We calculated the maximum atomic spin moments of 16 crystals that contain zirconium with r2SCAN as implemented in VASP, and the values are collected in the table. Before the properties were calculated, each structure had been relaxed at the PBE level. The mean atomic mass was not calculated but followed directly from the formula of each crystal.

| crystal | max. spin moment of an atom (μB) | mean atomic mass (u) |
|---|---|---|
| ZrTi2NbO8 (C222) | 0.346 | 33.99 |
| ZrRuSn2O6 (R3m) | 1.438 | 52.57 |
| ZrRuSnPbO6 (R3m) | 1.460 | 61.42 |
| ZrRuPb2O6 (R3m) | 1.477 | 70.27 |
| ZrTi2RuO8 (Immm) | 1.479 | 34.67 |
| ZrFePb2O6 (Fm-3m) | 1.701 | 65.75 |
| Zr2HfMoO8 (Pmm2) | 1.781 | 48.74 |
| ZrNiF6 (Fm-3m) | 1.798 | 32.99 |
| ZrHfMo2O8 (C222) | 1.818 | 49.13 |
| ZrFeH2 (Cmmm) | 2.133 | 37.27 |
| ZrFe3Mo3Si6 (Cmm2) | 2.494 | 55.01 |
| Zr3Ti3CrN7 (Cm) | 2.896 | 40.52 |
| ZrCrAgSe4 (P2/m) | 3.135 | 81.00 |
| ZrCrAgTe4 (P2/m) | 3.303 | 108.78 |
| ZrMn2SnO6 (R3) | 4.488 | 41.58 |
| ZrMnF6 (Fm-3m) | 4.642 | 32.52 |

The maximum atomic spin moment ranged from 0.346 μB for ZrTi2NbO8 to 4.642 μB for ZrMnF6. In this set of crystals, the maximum atomic spin moment varied without any apparent dependence on the mean atomic mass. The mean maximum atomic spin moment was 1.776 μB among the 9 crystals that contain oxygen and 2.914 μB among those that did not.